# A table of longitudinal speed of sound, elastic constant C11 and lattice parameter a for crystals of space group P3m1 that contain sulfur

The table below lists longitudinal speed of sound, elastic constant C11 and lattice parameter a for 16 crystals of space group P3m1 that contain sulfur. All values were calculated with PBEsol in Quantum ESPRESSO 7.5.

| crystal | longitudinal speed of sound (km/s) | C11 (GPa) | a (Å) |
|---|---|---|---|
| Cd3Te2S | 3.40 | 68 | 4.44 |
| Hg2TeS | 2.90 | 66 | 4.38 |
| Hg3TeS2 | 2.98 | 73 | 4.30 |
| Cd3TeS2 | 3.70 | 77 | 4.27 |
| Hg2SeS | 3.08 | 75 | 4.25 |
| MgCd2TeS2 | 3.94 | 75 | 4.24 |
| Cd3HgSeS3 | 3.73 | 81 | 4.18 |
| Cd2HgS3 | 3.80 | 90 | 4.14 |
| Mg3Se2S | 4.96 | 77 | 4.13 |
| Mg2HgS3 | 4.45 | 88 | 4.06 |
| MgZnCd2S4 | 4.70 | 89 | 4.00 |
| Zn2Cd2SeS3 | 4.43 | 94 | 3.99 |
| MgZnHgS3 | 4.33 | 95 | 3.97 |
| MgZn2SeS2 | 5.05 | 108 | 3.91 |
| Zn2CdS3 | 4.87 | 110 | 3.88 |
| ScAgS2 | 4.93 | 115 | 3.76 |

ScAgS2 shows the highest elastic constant C11 in the table, at 115 GPa, while Hg2TeS shows the lowest, at 66 GPa. The lattice parameter a and the elastic constant C11 broadly move in opposite directions: where the lattice parameter a is larger, the elastic constant C11 is mostly lower. An exception appears for Cd3TeS2 and MgCd2TeS2, where Cd3TeS2 has the larger lattice parameter a (4.27 Å against 4.24 Å) but a higher elastic constant C11 (77 GPa against 75 GPa). The 5 crystals that contain tellurium have a mean elastic constant C11 of 72 GPa, compared with 93 GPa for the rest.